## Crystals of space group Pnnm: calculated transverse speed of sound, lattice parameter c and Poisson's ratio

The table below lists the transverse speed of sound, lattice parameter c and Poisson's ratio of 11 crystals of space group Pnnm, all calculated with r2SCAN in VASP 6.6.1.

```
crystal	transverse speed of sound (km/s)	c (Å)	Poisson's ratio
FeP2	5.725	2.72	0.16
FeS2	5.252	3.38	0.16
FeTe2	3.140	3.88	0.18
FeSe2	3.763	3.58	0.18
OsP2	4.273	2.94	0.20
InSe	1.750	4.14	0.21
InS	2.012	3.96	0.22
OsSe2	3.136	3.81	0.23
RuBi2	2.314	3.34	0.24
PtSi2	2.988	2.82	0.29
PtGe2	2.372	2.96	0.30
```

The 4 crystals that contain iron have a mean Poisson's ratio of 0.17, compared with 0.24 for the others. On the whole, crystals with a higher transverse speed of sound tend to have a lower Poisson's ratio, although the trend is not without exceptions. PtSi2 and InSe run against this tendency. Although the transverse speed of sound of PtSi2 is higher, 2.988 km/s as against 1.750 km/s, its Poisson's ratio (0.29) is higher than that of InSe (0.21).